Calculated entropy at 298 K, Grüneisen parameter, maximum zone-centre phonon frequency without LO shift and linear thermal expansion coefficient at 300 K for crystals of two elements

Below are the entropy at 298 K, Grüneisen parameter, maximum zone-centre phonon frequency without LO shift and linear thermal expansion coefficient at 300 K of 12 crystals of two elements. All values were calculated with PET-OMAD-S in UPET 0.3.1.

| crystal | entropy at 298 K (J/(K·mol of atoms)) | Grüneisen parameter at 300 K | max. phonon at Γ, no LO shift (cm⁻¹) | linear thermal expansion at 300 K (×10⁻⁶/K) |
|---|---|---|---|---|
| RbBr (rock salt) | 54 | 1.7 | 83.94 | 43.6 |
| Si7Ge (R3m) | 21 | 0.4 | 497.62 | 2.6 |
| SiO2 (P3_221) | 15 | 0.3 | 1124.93 | 5.6 |
| AlIr (CsCl type) | 27 | 2.1 | 286.01 | 8.4 |
| TaMo3 (P4/mmm) | 30 | 1.6 | 245.66 | 5.4 |
| NaF (rock salt) | 26 | 1.6 | 236.60 | 35.1 |
| SrSe (rock salt) | 41 | 1.7 | 135.26 | 18.0 |
| Y2O3 (P-3m1) | 21 | 2.0 | 497.96 | 12.0 |
| Cu2Au (cubic Laves) | 39 | 2.9 | 350.41 | 18.4 |
| Li3In2 (R-3m) | 32 | 1.4 | 356.73 | 28.9 |
| VSi2 (P6_222) | 19 | 1.5 | 422.91 | 8.1 |
| InPt3 (Cu3Au type) | 41 | 2.6 | 184.05 | 10.9 |

Crystals with a higher maximum zone-centre phonon frequency without LO shift mostly have a lower entropy at 298 K. The tendency does not hold for Cu2Au and NaF. Although the maximum zone-centre phonon frequency without LO shift of Cu2Au is higher (350.41 cm⁻¹ against 236.60 cm⁻¹), its entropy at 298 K is higher (39 J/(K·mol of atoms) against 26 J/(K·mol of atoms)).